## Calculated band gap and effective hole mass for crystals of space group Pm

This page collects the calculated band gap and effective hole mass of 8 crystals of space group Pm, obtained with vdW-DF-C09 in SIESTA 5.4.2. The geometries used here were relaxed with PBEsol beforehand. Mean atomic mass is fixed by the formula and is not a result of the calculations.

\begin{tabular}{lrrr}
\hline
crystal & mean atomic mass (u) & band gap (eV) & hole mass (mₑ) \\
\hline
TaNbV2O10 & 38 & 0.7 & 2.101 \\
ZrSi5N8 & 25 & 2.6 & 1.151 \\
HfSi5N8 & 31 & 2.9 & 1.125 \\
Cs3RbBa4I12 & 128 & 4.0 & 1.060 \\
Ga3AlN4 & 37 & 2.5 & 0.490 \\
Al8SbAs7 & 54 & 1.3 & 0.305 \\
Ga5In3N8 & 50 & 0.8 & 0.252 \\
Ga5In3P8 & 59 & 1.1 & 0.215 \\
\hline
\end{tabular}

Cs3RbBa4I12 tops the table in band gap with 4.0 eV, while TaNbV2O10 is at the bottom with 0.7 eV. In this table, band gap and effective hole mass show no clear relation.